For 10 crystals of space group Cm, we worked out the band gaps. The method was LDA, and the program was VASP. The table shows the values. Before these calculations, the structures had been relaxed with a different method, r2SCAN+D3(BJ). The mean atomic mass is fixed by the formula. The calculations do not change it. Band gaps from LDA are usually smaller than measured ones.

| crystal | mean atomic mass (u) | band gap (eV) |
|---|---|---|
| Zr2Se3S | 75 | 0.33 |
| Bi4TeSe5 | 136 | 0.21 |
| Pt2Se3S | 110 | 0.00 |
| Pt3Te4Se2 | 139 | 0.00 |
| TaMo3Se8 | 92 | 0.00 |
| Mo4SeS7 | 57 | 0.80 |
| NbMoS4 | 53 | 0.00 |
| W2Se3S | 106 | 0.93 |
| Bi3SbTe6 | 151 | 0.26 |
| NbO2 | 42 | 0.00 |

Of the crystals in the table, 5 contain sulfur. On average, their band gap is 0.41 eV. For the remaining ones it is 0.09 eV. We see no clear link between the mean atomic mass and the band gap here.